### Calculated elastic constant C33, elastic constant C12, elastic constant C13 and mean nearest-neighbour distance of crystals of three elements

Listed below are the elastic constant C33, elastic constant C12, elastic constant C13 and mean nearest-neighbour distance of 13 crystals of three elements. All values were obtained from calculations with PBEsol in the unnamed plane-wave code.

```
crystal            C33 (GPa)  C12 (GPa)  C13 (GPa)  mean nearest-neighbour distance (Å)
Ta5RuW4 (P4/mmm)         432     198.57        185                               2.7637
LiAlO2 (P4_12_12)        172      71.23         70                               1.8057
YAuO2 (R-3m)             291      68.41        100                               2.0699
Hg3Te2S (P3m1)            76      34.80         32                               2.6789
MgCo3O4 (P4/mmm)         290     180.55        138                               2.0588
TaSiC2 (P6_3mc)          412     118.79        113                               1.9555
Zn2SeO (P-4m2)            98      70.05         79                               2.1669
SrVP2 (I4/mmm)           154      80.59         52                               2.6081
MgZnSe2 (R3m)             96      40.34         36                               2.4715
TaAl2W5 (P-4m2)          495     126.95        130                               2.5616
AgAuSn2 (P-3m1)          144      77.82         55                               2.8019
NbAl6W (P4/mmm)          286     140.89         71                               2.6957
Lu2BiN (P4/nmm)          139     126.17         26                               2.4222
```

The smallest mean nearest-neighbour distance is obtained for LiAlO2, with 1.8057 Å, and the largest for AgAuSn2, with 2.8019 Å. No clear relation between the mean nearest-neighbour distance and the elastic constant C13 is seen in this table.